Crystals of the NiAs type: formation energy and lattice parameter a

The following formation energy and lattice parameter a values were obtained from MACE 0.3.16 calculations with MACE-MPA-0. The set comprised 12 crystals of the NiAs type.

| crystal | formation energy (eV/atom) | a (Å) |
|---|---|---|
| BaS | −1.9871 | 4.4771 |
| AuSn | −0.1816 | 4.4176 |
| MnBi | 0.1487 | 4.2839 |
| NbCu | 0.6017 | 4.0539 |
| FeSb | 0.0314 | 3.9836 |
| NbRh | −0.0419 | 3.9518 |
| SiSn | 0.4037 | 3.9042 |
| MgSe | −1.2389 | 3.8741 |
| ZnS | −0.4962 | 3.5913 |
| TaAs | −0.4572 | 3.4006 |
| MoC | −0.0234 | 2.8855 |
| AgRu | 0.5384 | 2.7447 |

Of all entries, BaS had the largest lattice parameter a (4.4771 Å) and AgRu the smallest (2.7447 Å). The data showed no consistent trend between the lattice parameter a and the formation energy. BaS and AuSn had nearly the same lattice parameter a (4.4771 Å and 4.4176 Å) but clearly different formation energy: −1.9871 eV/atom against −0.1816 eV/atom.